For 12 cobalt-doped crystals that contain germanium, the distance to the site's neighbours and change in volume per atom were computed at the r2SCAN level with the unnamed plane-wave code. The values are given in the table.

| crystal | crystal structure | defect | mean distance to neighbours (Å) | change in volume (%) |
|---|---|---|---|---|
| GeTe | R3m | Co-doped, cell of 32 atoms | 2.9538 | -2.4 |
| Si4Ge2C | Cm | Co-doped, cell of 28 atoms | 1.8803 | -2.4 |
| Ti2Pt2SiGe | P-4m2 | Co-doped, cell of 24 atoms | 2.4350 | -1.9 |
| CdGeP2 | I-42d | Co-doped, cell of 32 atoms | 2.1752 | -1.5 |
| Si9Ge | Cm | Co-doped, cell of 30 atoms | 2.2243 | -1.4 |
| Si3Ge | P-4m2 | Co-doped, cell of 32 atoms | 2.2521 | -1.0 |
| GeO2 | rutile | Co-doped, cell of 24 atoms | 1.8721 | -0.9 |
| Ge | P6_3/mmc | Co-doped, cell of 48 atoms | 2.2745 | -0.8 |
| MgGeAs2 | I-42d | Co-doped, cell of 40 atoms | 2.3176 | -0.8 |
| GeC | wurtzite | Co-doped, cell of 48 atoms | 1.9254 | -0.4 |
| Fe3Ge | Fm-3m | Co-doped, cell of 32 atoms | 2.4695 | 0.0 |
| Ni2Pt2Si3Ge | P4mm | Co-doped, −2% biaxial strain in the (001) plane, cell of 32 atoms | 2.6196 | 0.6 |

Among these crystals, the distance to the site's neighbours was largest for Co-doped GeTe, with 2.9538 Å, and smallest for Co-doped GeO2, with 1.8721 Å. The distance to the site's neighbours and the change in volume per atom did not follow each other in any evident way. For Co-doped Si4Ge2C and Co-doped GeO2, the distance to the site's neighbours was almost equal (1.8803 Å against 1.8721 Å), whereas the change in volume per atom differed clearly (-2.4 % against -0.9 %).